This table records the mean nearest-neighbour distance and ionisation energy calculated for 12 sheets that contain hafnium. The unnamed code was used with PBE+D3(BJ) throughout.

```json
[
  {"crystal": "HfPt2S6", "form": "single layer", "mean nearest-neighbour distance (Å)": 2.4163, "ionisation energy (eV)": 6.0},
  {"crystal": "ZrHf2TiS8", "form": "2 layers", "mean nearest-neighbour distance (Å)": 2.4946, "ionisation energy (eV)": 6.2},
  {"crystal": "HfS2", "form": "4 layers", "mean nearest-neighbour distance (Å)": 2.5420, "ionisation energy (eV)": 6.3},
  {"crystal": "Zr3Hf2S10", "form": "single layer", "mean nearest-neighbour distance (Å)": 2.5516, "ionisation energy (eV)": 6.4},
  {"crystal": "Zr3HfS8", "form": "single layer", "mean nearest-neighbour distance (Å)": 2.5520, "ionisation energy (eV)": 6.4},
  {"crystal": "Hf3Se2S4", "form": "2 layers", "mean nearest-neighbour distance (Å)": 2.5633, "ionisation energy (eV)": 5.8},
  {"crystal": "HfSeS", "form": "3 layers", "mean nearest-neighbour distance (Å)": 2.5850, "ionisation energy (eV)": 5.7},
  {"crystal": "Hf2Se3S", "form": "3 layers", "mean nearest-neighbour distance (Å)": 2.6133, "ionisation energy (eV)": 5.6},
  {"crystal": "Hf3TiSe8", "form": "single layer", "mean nearest-neighbour distance (Å)": 2.6259, "ionisation energy (eV)": 5.3},
  {"crystal": "Hf3Se5S", "form": "single layer", "mean nearest-neighbour distance (Å)": 2.6270, "ionisation energy (eV)": 5.5},
  {"crystal": "Zr2HfSe6", "form": "2 layers", "mean nearest-neighbour distance (Å)": 2.6747, "ionisation energy (eV)": 5.5},
  {"crystal": "ZrHfSnSe6", "form": "single layer", "mean nearest-neighbour distance (Å)": 2.6905, "ionisation energy (eV)": 5.7}
]
```

Where the mean nearest-neighbour distance was larger, the ionisation energy was usually lower. One counterexample was Zr3HfS8, whose mean nearest-neighbour distance of 2.5520 Å was larger than that of HfPt2S6, at 2.4163 Å. Its ionisation energy, 6.4 eV, was nevertheless higher than the 6.0 eV found for HfPt2S6. A mean ionisation energy of 5.6 eV was found for the 7 crystals that contain selenium, compared with 6.3 eV for the remaining ones.